I calculated the net spin moment per atom and degree of spin polarisation near the Fermi level of 13 crystals that contain strontium with r2SCAN in VASP, and the results are in the table below. Before these calculations, the structures had been relaxed with PBEsol. The mean atomic mass column does not come from the calculations but from the chemical formula.

```
crystal	structure	mean atomic mass (u)	net moment per atom (μB)	degree of spin polarisation (%)
Sr2ZrRuO6	C2/m	46.35	0.2	100
Sr2CuTeO6	Fm-3m	46.24	0.1	100
Sr2HfRuO6	I4/m	55.08	0.2	100
SrCaRu2O6	Imm2	42.58	0.4	100
SrCaTaRuO6	F-43m	50.57	0.1	100
SrCaHfIrO6	I-4	59.44	0.1	91
Sr2ZrRuO6	Amm2	46.35	0.2	88
SrVO3	cubic perovskite	37.31	0.2	88
SrMnAgAs2	I-4m2	80.05	0.8	76
SrRu2PbO6	I-42m	59.30	0.4	74
Sr2IrS2O2	I4/mmm	66.23	0.1	70
SrMnSi	P4/nmm	56.88	0.8	32
SrMn2Sb2	P-3m1	88.20	1.7	21
```

Taking the 10 crystals that contain oxygen on their own, their degree of spin polarisation near the Fermi level averages 91 %, against 43 % for the rest. On the whole, the degree of spin polarisation near the Fermi level tends to be lower where the mean atomic mass is higher. Sr2HfRuO6 and SrVO3 go against this. The mean atomic mass of Sr2HfRuO6 is higher (55.08 u against 37.31 u), but its degree of spin polarisation near the Fermi level is higher than that of SrVO3 (100 % against 88 %).